Work function, density of states near the Fermi level and mean nearest-neighbour distance for a set of films that contain vanadium

VASP calculations with PBE gave the work function, density of states near the Fermi level and mean nearest-neighbour distance of the 10 films that contain vanadium in the table.

```json
[
  {"crystal": "HfTiVN3(010)", "crystal structure": "Imm2", "film": "6.5 Å", "work function (eV)": 2.81, "DOS within 0.2 eV of the Fermi level (states/eV per atom)": 0.5, "mean nearest-neighbour distance (Å)": 2.073},
  {"crystal": "ScVC2(10-10)", "crystal structure": "R-3m", "film": "5.3 Å", "work function (eV)": 3.56, "DOS within 0.2 eV of the Fermi level (states/eV per atom)": 0.6, "mean nearest-neighbour distance (Å)": 1.899},
  {"crystal": "NbVN2(11-20)", "crystal structure": "P3m1", "film": "9.3 Å", "work function (eV)": 3.82, "DOS within 0.2 eV of the Fermi level (states/eV per atom)": 0.8, "mean nearest-neighbour distance (Å)": 1.900},
  {"crystal": "Nb3V2(110)", "crystal structure": "–", "film": "12 Å, V at the surface", "work function (eV)": 3.83, "DOS within 0.2 eV of the Fermi level (states/eV per atom)": 1.4, "mean nearest-neighbour distance (Å)": 2.642},
  {"crystal": "Ta2VCN2(010)", "crystal structure": "Amm2", "film": "4.5 Å", "work function (eV)": 4.05, "DOS within 0.2 eV of the Fermi level (states/eV per atom)": 0.8, "mean nearest-neighbour distance (Å)": 1.928},
  {"crystal": "VMoN2(11-20)", "crystal structure": "P-6m2", "film": "8.5 Å", "work function (eV)": 4.29, "DOS within 0.2 eV of the Fermi level (states/eV per atom)": 0.5, "mean nearest-neighbour distance (Å)": 2.042},
  {"crystal": "VNi4Mo(010)", "crystal structure": "–", "film": "7 Å, Mo at the surface", "work function (eV)": 4.56, "DOS within 0.2 eV of the Fermi level (states/eV per atom)": 1.4, "mean nearest-neighbour distance (Å)": 2.516},
  {"crystal": "VNi2(001)", "crystal structure": "Immm", "film": "11.4 Å", "work function (eV)": 4.84, "DOS within 0.2 eV of the Fermi level (states/eV per atom)": 1.3, "mean nearest-neighbour distance (Å)": 2.509},
  {"crystal": "VNiPd(110)", "crystal structure": "Imm2", "film": "8.6 Å", "work function (eV)": 4.85, "DOS within 0.2 eV of the Fermi level (states/eV per atom)": 1.3, "mean nearest-neighbour distance (Å)": 2.474},
  {"crystal": "VB2(11-20)", "crystal structure": "–", "film": "8 Å, V at the surface", "work function (eV)": 5.19, "DOS within 0.2 eV of the Fermi level (states/eV per atom)": 0.4, "mean nearest-neighbour distance (Å)": 1.898}
]
```

Here the density of states near the Fermi level gives no clear indication of the work function.